For 7 crystals of space group Pmmm that contain palladium, the density of states near the Fermi level, degree of spin polarisation near the Fermi level and maximum atomic spin moment were calculated with WC using FLEUR MaX-R8.1. The results are given in the table. The structures used in these calculations had previously been relaxed with PBE. Unlike the other columns, the mean atomic mass was derived from the formula.

\begin{tabular}{lrrrr}
\hline
crystal & mean atomic mass (u) & DOS within 0.2 eV of the Fermi level (states/eV per atom) & degree of spin polarisation (\%) & max. spin moment of an atom (μB) \\
\hline
Co2PdPt & 104.8 & 1.2 & 70.2 & 1.9 \\
MnNiPdPt & 103.8 & 0.9 & 2.5 & 3.6 \\
MnFePdPt & 103.1 & 1.1 & 56.3 & 3.6 \\
Ni2PdPt & 104.7 & 1.5 & 63.7 & 0.8 \\
MnCoPd2 & 81.7 & 0.8 & 61.9 & 3.7 \\
MnFeNiPd & 69.0 & 1.0 & 55.6 & 3.4 \\
FeNiPdPt & 104.0 & 0.9 & 54.0 & 3.2 \\
\hline
\end{tabular}

Of the crystals in the table, MnCoPd2 has the largest maximum atomic spin moment (3.7 μB) and Ni2PdPt the smallest maximum atomic spin moment (0.8 μB). In general, the density of states near the Fermi level is lower where the maximum atomic spin moment is larger. An exception is MnFePdPt: its maximum atomic spin moment is larger than that of FeNiPdPt (3.6 μB against 3.2 μB), yet its density of states near the Fermi level is higher (1.1 states/eV per atom against 0.9 states/eV per atom).